## Band gaps for a set of crystals that contain sulfur

For 8 crystals that contain sulfur, band gaps were calculated with LDA using PySCF. The results are given below. Structures used here come from an earlier relaxation with r2SCAN. The mean atomic mass follows directly from the composition and is not a calculation result.

| crystal | band gap (eV) | mean atomic mass (u) |
|---|---|---|
| Pb2TeS (Pmm2) | 0.405 | 143.5 |
| Pb5Te2SeS2 (I4mm) | 0.555 | 143.4 |
| Pb2SeS (Pmm2) | 0.312 | 131.4 |
| Pb7SeS6 (C2/m) | 0.292 | 123.0 |
| Sn2SeS (P4/mmm) | 0.000 | 87.1 |
| Ag2GePbS4 (Ama2) | 1.211 | 78.0 |
| Ga4TeSeS2 (Fmm2) | 0.000 | 68.7 |
| RuS2 (Pa-3) | 0.606 | 55.1 |

Within this set, band gap does not follow mean atomic mass in any clear way. Of the crystals listed, 5 contain selenium. Their mean band gap is 0.232 eV, against 0.741 eV for the others. Known tendency of LDA: band gaps below the measured ones. The results do not address whether each crystal can be made. Not all of them have been made, and some exist only on paper.